## Density of states near the Fermi level and net spin moment per atom computed for films with (010) faces that contain oxygen

The table below lists the density of states near the Fermi level and net spin moment per atom of 11 films with (010) faces that contain oxygen, all calculated with PBEsol in the unnamed plane-wave code.

```
crystal          crystal structure                    film  DOS within 0.2 eV of the Fermi level (states/eV per atom)  net moment per atom (μB)
TiVO4(010)                      Pc                   4.6 Å                                                       0.34                      0.17
TiRuO4(010)                   Cmmm                   9.9 Å                                                       0.54                      0.20
CrCo2Pd3O6(010)               C2/m                  12.8 Å                                                       0.46                      0.34
Nb2Cu3O8(010)                  P-1                  14.4 Å                                                       0.33                      0.12
TaVO4(010)                    Cmmm                  13.3 Å                                                       0.53                      0.33
HfVO4(010)                    Cmmm                  13.2 Å                                                       0.51                      0.17
NbVO4(010)                  P2_1/c                   7.1 Å                                                       0.56                      0.27
CrIn2TeO8(010)                Cmmm                   3.4 Å                                                       0.35                      0.17
Hf2V2SO7(010)                    –  13 Å, S at the surface                                                       0.54                      0.17
Ba3IrO6(010)                  C2/m                  12.0 Å                                                       0.32                      0.28
Ba3IrSO5(010)                    –  12 Å, S at the surface                                                       0.39                      0.20
```

Within this table, the net spin moment per atom and the density of states near the Fermi level show no clear relation to each other.